Table of formation energy, density, effective hole mass and effective electron mass for crystals of three elements

This table contains 7 crystals of three elements. Their formation energy, density, effective hole mass and effective electron mass were not taken from experiment but calculated with PBE in VASP.

| crystal | formation energy (eV/atom) | density (g/cm³) | hole mass (mₑ) | electron mass (mₑ) |
|---|---|---|---|---|
| Ta2ZnO6 (P4_2/mnm) | -2.5369 | 8.145 | 2.0 | 0.9 |
| HfSnO4 (P2_1/c) | -2.5675 | 7.883 | 1.8 | 0.4 |
| InAg7O4 (P2/m) | -0.1847 | 6.738 | 0.8 | 0.7 |
| Zr5SiN8 (F-43m) | -1.3356 | 5.508 | 0.8 | 0.3 |
| HfSiC2 (Pm) | -0.1786 | 7.695 | 0.5 | 0.8 |
| Mg6Te5Se (P31m) | -0.9352 | 3.610 | 0.5 | 0.2 |
| Al4Sb3As (Amm2) | -0.2193 | 3.990 | 0.2 | 0.1 |

Of all entries, Ta2ZnO6 has the highest density, at 8.145 g/cm³, and Mg6Te5Se the lowest, at 3.610 g/cm³. For most crystals in the table, a larger effective electron mass is accompanied by a higher density. Against this tendency, the density of InAg7O4 (6.738 g/cm³) is lower than that of HfSnO4 (7.883 g/cm³), even though the effective electron mass of InAg7O4 (0.7 mₑ) is larger than that of HfSnO4 (0.4 mₑ).